Crystals that contain lutetium: band gaps

This table gives band gaps for 11 crystals that contain lutetium. They were computed in GPAW at the MS2 level. Geometries were taken from a prior relaxation with PBEsol. Mean atomic masses come from the formulas, not from the calculations.

\begin{tabular}{lrr}
\hline
crystal & mean atomic mass (u) & band gap (eV) \\
\hline
LuGa3 (Cu3Au type) & 96 & 0.000 \\
LaLuO3 (P3m1) & 72 & 4.295 \\
LuYO3 (P3m1) & 62 & 4.522 \\
LuGaO3 (P6\_3/mmc) & 59 & 2.551 \\
LuNi2B2C (I4/mmm) & 54 & 0.000 \\
LuGa2InO6 (P-3m1) & 53 & 1.874 \\
LuYMgO4 (I4mm) & 50 & 3.478 \\
LuAlO3 (P3m1) & 50 & 2.890 \\
LuScGa2O6 (P-3m1) & 46 & 2.796 \\
LuAlGa2O6 (R3) & 44 & 3.686 \\
LuMgAlO4 (I4mm) & 41 & 1.740 \\
\hline
\end{tabular}

Sorting the crystals by band gap reveals no clear pattern in the mean atomic mass.